The table below lists the onset of strong absorption, extinction coefficient at 589 nm and reflectance at 589 nm of 8 crystals that contain magnesium, all calculated with TASK in VASP. All structures come from an earlier relaxation with HSE06.

```
crystal     structure  onset of absorption above 10 per μm (eV)  extinction coefficient at 589 nm  reflectance at 589 nm (%)
MgSiAs2         I-42d                                       3.3                             0.000                      23.70
Mg3BN3         P4/mmm                                       4.5                             0.080                      12.24
MgBeGe2P4         I-4                                       2.9                             0.009                      26.99
MgGeP2          I-42d                                       3.1                             0.000                      24.26
MgSiO3            R-3                                       9.5                             0.000                       5.43
Mg5HgO6         P-6m2                                       6.2                             0.118                       6.18
Mg5CdO6         P-6m2                                       6.5                             0.000                       5.67
Mg4ZnHgAs4       P3m1                                       2.3                             0.278                      33.24
```

Every crystal that ranks high in onset of strong absorption ranks correspondingly low in reflectance at 589 nm. The two orders are exact mirror images. Mean onset of strong absorption: 7.4 eV for the 3 crystals that contain oxygen, 3.2 eV for all others. MgSiO3 has the highest onset of strong absorption in the table at 9.5 eV, and Mg4ZnHgAs4 the lowest at 2.3 eV.